Below you'll find the density and mean nearest-neighbour distance of 6 crystals of space group P6_3/mmc. Everything was calculated in UPET 0.3.1 at the PET-OMAD-S level. The mean atomic mass follows directly from the chemical formula, so no calculation was needed for it.

| crystal | density (g/cm³) | mean atomic mass (u) | mean nearest-neighbour distance (Å) |
|---|---|---|---|
| Hf3Be | 12.3 | 136.12 | 2.876 |
| Ag | 10.8 | 107.87 | 2.859 |
| NbP | 5.5 | 61.94 | 2.431 |
| Ti2PbC | 8.6 | 78.74 | 2.351 |
| WMo3C4 | 10.5 | 64.97 | 2.189 |
| CuAgN | 8.3 | 61.81 | 2.176 |

Roughly speaking, crystals with a higher density tend to have a higher mean atomic mass too. One exception is WMo3C4 against Ti2PbC: WMo3C4 has the higher density (10.5 g/cm³ versus 8.6 g/cm³), but its mean atomic mass is lower, 64.97 u versus 78.74 u. Compare the volumes per atom: 15.2 Å³ for Ti2PbC and 10.3 Å³ for WMo3C4. That difference is the whole reason Ti2PbC comes out less dense, even though its atoms weigh more. Hf3Be has the highest density here, 12.3 g/cm³. At the other end is NbP, with 5.5 g/cm³.